The shear modulus, density and elastic constant C12 of crystals of space group P3m1

For 14 crystals of space group P3m1, the shear modulus, density and elastic constant C12 were calculated with PET-OMat-S using UPET, and the results are given in the following table.

```
crystal      shear modulus (GPa)  density (g/cm³)  C12 (GPa)
In6SbP5                       26            4.777         37
AlIn5As3N3                    28            5.638         49
Mn2NiSeS2                     39            5.556         19
YSc3In4N8                     42            5.251        101
Ge4SnC3                       58            5.738         48
HfCrC                         64           10.338         75
Ni2AgIr3                      86           15.878        173
MnFeNi9Pt                     89           10.029        129
Y3Sc2InN6                    105            5.755         95
NbCrMo2C2                    113            8.090        131
WMoB                         124           12.384        156
Zr2Hf2NbVN6                  125            9.402        147
Ta2Mo4CN5                    196           10.970        203
Cr2Mo2CN3                    206            7.843        160
```

On the whole, where the elastic constant C12 was higher, the shear modulus was higher too. Compared with NbCrMo2C2, Ni2AgIr3 had a higher elastic constant C12, 173 GPa against 131 GPa, and yet a lower shear modulus, 86 GPa against 113 GPa, contrary to the tendency. For the 4 crystals in the table that contain molybdenum, the elastic constant C12 averaged 162 GPa. The remaining crystals averaged 87 GPa. Of the crystals in the table, Ta2Mo4CN5 had the highest elastic constant C12, at 203 GPa, and Mn2NiSeS2 the lowest, at 19 GPa. It should be kept in mind that calculations of this kind did not establish that each crystal could be prepared, and some existed only in theory.